Elastic constant C13 and elastic constant C33 of selected crystals that contain indium

Below are 10 crystals that contain indium with their elastic constant C13 and elastic constant C33. The values come from PET-OMat-S calculations in UPET.

| crystal | structure | C13 (GPa) | C33 (GPa) |
|---|---|---|---|
| BaSrIn4Bi4 | P-3m1 | 18 | 44.18 |
| In2GeTe | I-42d | 26 | 52.75 |
| InSbAsN | P3m1 | 36 | 104.52 |
| In2Ag2Bi | P3m1 | 43 | 56.18 |
| InAgSe2 | R-3m | 44 | 84.07 |
| AlGa2InAs2N2 | P3m1 | 57 | 176.31 |
| In2NiAu | P3m1 | 62 | 114.22 |
| InPdSi | I4mm | 68 | 85.39 |
| InAgAu3 | P3m1 | 70 | 125.79 |
| InN | wurtzite | 77 | 198.62 |

The extremes of elastic constant C33 are InN with 198.62 GPa and BaSrIn4Bi4 with 44.18 GPa. Where the elastic constant C13 is higher, the elastic constant C33 is mostly higher too. InAgSe2 and InSbAsN go against this: InAgSe2 has the higher elastic constant C13 (44 GPa against 36 GPa), yet its elastic constant C33 is lower (84.07 GPa against 104.52 GPa). Likewise, InPdSi and AlGa2InAs2N2 do not follow the pattern. InPdSi has the higher elastic constant C13, 68 GPa against 57 GPa. Its elastic constant C33, however, is lower than the one obtained for AlGa2InAs2N2: 85.39 GPa compared with 176.31 GPa. Averaged over the 3 crystals that contain nitrogen, the elastic constant C33 is 159.82 GPa, against 80.37 GPa for the rest.